### Net spin moments per atom for a set of crystals that contain hafnium

The net spin moments per atom of 7 crystals that contain hafnium were computed with SIESTA, using vdW-DF-cx, and are shown in the following table. Structural relaxation was done beforehand, with PBE+D3(BJ). Mind that the mean atomic mass is not calculated here. It is fixed by the chemical formula.

```
crystal            mean atomic mass (u)  net moment per atom (μB)
HfVTe4 (P2/m)                    123.31                      0.22
HfV4Se5S5 (P3m1)                  62.49                      0.20
Hf3V2Se8S2 (P3m1)                 88.88                      0.14
Hf2VSe3S3 (P3m1)                  82.33                      0.12
ZrHf2VTe8 (P-3m1)                126.66                      0.11
Hf2VSnSe8 (P-3m1)                 96.53                      0.09
ZrHf2VS8 (P-3m1)                  62.97                      0.09
```

In this table, the net spin moment per atom and the mean atomic mass show no clear relation.